## The change in volume per atom, distance to the site's neighbours and gap between filled and empty levels of tin-doped crystals

Each row of the table is one of 9 tin-doped crystals, with its change in volume per atom, distance to the site's neighbours and gap between filled and empty levels as obtained from rVV10 calculations in the unnamed code.

| crystal | crystal structure | defect | change in volume (%) | mean distance to neighbours (Å) | gap between filled and empty levels (eV) |
|---|---|---|---|---|---|
| Sc2Ge2Te5 | P-3m1 | Sn-doped, cell of 36 atoms | 0.838 | 3.157 | 0.00 |
| SiS2 | CdI2 type | Sn-doped, cell of 72 atoms | 1.673 | 2.891 | 0.00 |
| Al4Se3S | P3m1 | Sn-doped, cell of 32 atoms | 0.848 | 2.694 | 0.00 |
| Y2Ge2Te5 | P-3m1 | Sn-doped, cell of 36 atoms | 1.104 | 3.169 | 0.86 |
| GeS | Pnma | Sn-doped, cell of 32 atoms | 1.161 | 2.687 | 1.31 |
| MoTe2 | P6_3/mmc | Sn-doped, cell of 24 atoms | 4.125 | 3.045 | 0.00 |
| GeS2 | P4_2/nmc | Sn-doped, cell of 24 atoms | 2.087 | 2.438 | 0.72 |
| GeBiSb3Te7 | P3m1 | Sn-doped, cell of 48 atoms | 0.692 | 3.161 | 0.17 |
| HgSe | P3_221 | Sn-doped, cell of 24 atoms | -0.259 | 2.941 | 0.20 |

Knowing the distance to the site's neighbours of a crystal in this set says little about its gap between filled and empty levels. If only the 5 crystals that contain germanium are considered, the mean gap between filled and empty levels is 0.61 eV. The remaining crystals give a mean of 0.05 eV. For Sn-doped Sc2Ge2Te5 the distance to the site's neighbours is 3.157 Å, and for Sn-doped Y2Ge2Te5 it is 3.169 Å, which is almost the same. The gap between filled and empty levels, on the other hand, is 0.00 eV for Sn-doped Sc2Ge2Te5 and 0.86 eV for Sn-doped Y2Ge2Te5.